### Volume per atom, density and band gap across crystals that contain selenium

Here you will find 8 crystals that contain selenium, each with its volume per atom, density and band gap as calculated in GPAW 26.7.0 at the PBE level.

```
crystal     structure  volume per atom (Å³)  density (g/cm³)  band gap (eV)
Rb5NaSe3        P-62m                  42.6             2.97          1.084
GeSe2            Fdd2                  33.8             3.78          1.461
AuSbTeSe         P3m1                  26.3             8.29          0.000
Ge4Te2SeS        Pmm2                  25.0             5.45          0.188
Sc2TaNbSe6         R3                  22.5             6.19          0.000
Zn3Te2Se        P-3m1                  22.3             6.58          0.000
GaW4Se8         F-43m                  20.9             8.80          0.000
Li3PSeS3           Cm                  20.8             2.26          2.433
```

Splitting the table helps here: 3 crystals contain tellurium, with a mean band gap of 0.063 eV, against 0.996 eV for the others. In general, where the band gap is larger, the density is lower, with some exceptions. GeSe2 and Rb5NaSe3 go against this: GeSe2 has a band gap of 1.461 eV and Rb5NaSe3 one of 1.084 eV, but the density is 3.78 g/cm³ for GeSe2 and 2.97 g/cm³ for Rb5NaSe3, so that of GeSe2 is higher.

Calculations of this type leave open whether every one of these crystals can be made, and some have only ever existed on paper.